# Surface energy, ionisation energy, electron affinity and band gap, films that contain strontium

The table lists surface energy, ionisation energy, electron affinity and band gap for 14 films that contain strontium, calculated with PBEsol in VASP.

| crystal | crystal structure | film | surface energy (J/m²) | ionisation energy (eV) | electron affinity (eV) | band gap (eV) |
|---|---|---|---|---|---|---|
| SrWO4(001) | I4_1/a | 8.9 Å | 0.47 | 7.25 | 2.8 | 4.4 |
| SrF2(110) | fluorite | 6.1 Å | 0.61 | 6.27 | 0.9 | 5.3 |
| Sr2ZrTiO6(100) | I4/m | 11.2 Å | 1.10 | 6.17 | 3.2 | 3.0 |
| SrSnS3(010) | Pnma | 5.8 Å | 0.54 | 6.13 | 4.5 | 1.6 |
| BaSrHf2O6(100) | I-42m | 8.7 Å | 1.35 | 5.84 | 2.3 | 3.6 |
| SrCaTi2O6(100) | I-42m | 5.4 Å | 0.92 | 5.68 | 2.4 | 3.2 |
| SrZnO2(001) | Pnma | 11.3 Å | 1.06 | 5.40 | 3.5 | 1.9 |
| Sr5TeSe4(100) | I4/m | 5.0 Å | 0.53 | 4.53 | 2.1 | 2.4 |
| SrTe(110) | rock salt | 9.4 Å | 0.62 | 4.25 | 2.6 | 1.6 |
| SrCaO4(100) | I422 | 4.9 Å | 1.01 | 4.05 | 1.7 | 2.3 |
| SrSe(110) | rock salt | 11.0 Å | 0.80 | 4.03 | 2.4 | 1.6 |
| SrAlGeH(11-20) | P3m1 | 4.2 Å | 0.96 | 3.74 | 3.3 | 0.5 |
| SrCa4O5(010) | C2/m | 3.4 Å | 1.16 | 3.68 | 1.4 | 2.3 |
| K5Sr2As3(100) | I4/mmm | 10.8 Å | 0.38 | 2.52 | 2.4 | 0.2 |

Here band gap says little about surface energy. The surface energy of BaSrHf2O6(100), 1.35 J/m², is the highest in the table. That of K5Sr2As3(100), 0.38 J/m², is the lowest. Crystals that contain oxygen (7 of them) average 1.01 J/m² in surface energy. The others average 0.63 J/m².